# Table: effective electron mass, minimum direct gap and effective hole mass for crystals that contain cadmium

For 18 crystals that contain cadmium, the effective electron mass, minimum direct gap and effective hole mass were computed with PBE in GPAW 26.7.0. The table shows them. The geometries come from a prior relaxation with r2SCAN. The mean atomic masses are taken from the formulas and were not calculated.

\begin{tabular}{lrrrrr}
\hline
crystal & structure & mean atomic mass (u) & electron mass (mₑ) & minimum direct gap (eV) & hole mass (mₑ) \\
\hline
InCdS2Cl & P2/m & 65.4 & 0.19 & 0.794 & 1.1 \\
AlCdS2Cl & P2/m & 47.8 & 0.26 & 1.551 & 0.9 \\
GaCdS2Cl & P2/m & 56.3 & 0.22 & 0.820 & 0.7 \\
Zn2CdSnTe2Se2 & Cmm2 & 96.9 & 0.41 & 1.168 & 0.6 \\
CdP2 & I4\_122 & 58.1 & 0.30 & 1.517 & 0.5 \\
ScCdS2Cl & P2/m & 51.4 & 0.30 & 1.165 & 0.5 \\
MgBeCd2S4 & P3m1 & 48.3 & 0.21 & 1.730 & 0.5 \\
ZnBe5Cd3Hg3S12 & P31m & 59.8 & 0.16 & 0.811 & 0.4 \\
Cd6SeS5 & P3m1 & 76.1 & 0.11 & 0.801 & 0.4 \\
Zn2Cd3HgS6 & Cm & 71.7 & 0.12 & 0.937 & 0.3 \\
Zn2CdHgS4 & Cm & 71.5 & 0.11 & 0.858 & 0.3 \\
MgCd2HgS4 & P3m1 & 72.2 & 0.11 & 0.802 & 0.3 \\
Zn4CdSe4S & Imm2 & 72.2 & 0.10 & 1.237 & 0.3 \\
Mg2ZnCd3Te6 & C222 & 101.4 & 0.11 & 1.254 & 0.3 \\
ZnCd5Se5S & Cm & 87.9 & 0.07 & 0.677 & 0.2 \\
Zn2Cd3HgTe6 & Cm & 119.5 & 0.05 & 0.427 & 0.1 \\
Zn2Cd3HgSe6 & Cm & 95.2 & 0.05 & 0.367 & 0.1 \\
Cd4HgTe5 & I-4 & 128.8 & 0.04 & 0.395 & 0.1 \\
\hline
\end{tabular}

Of the crystals in the table, MgBeCd2S4 has the largest minimum direct gap, 1.730 eV, and Zn2Cd3HgSe6 the smallest minimum direct gap, 0.367 eV. As a tendency, a larger minimum direct gap goes with a larger effective electron mass. Not every pair follows the tendency. Zn4CdSe4S has a larger minimum direct gap than InCdS2Cl (1.237 eV against 0.794 eV), yet its effective electron mass of 0.10 mₑ is smaller than the 0.19 mₑ of InCdS2Cl. Down one group, with the rest of the formula fixed, the minimum direct gap falls at each step: AlCdS2Cl 1.551 eV, GaCdS2Cl 0.820 eV, InCdS2Cl 0.794 eV.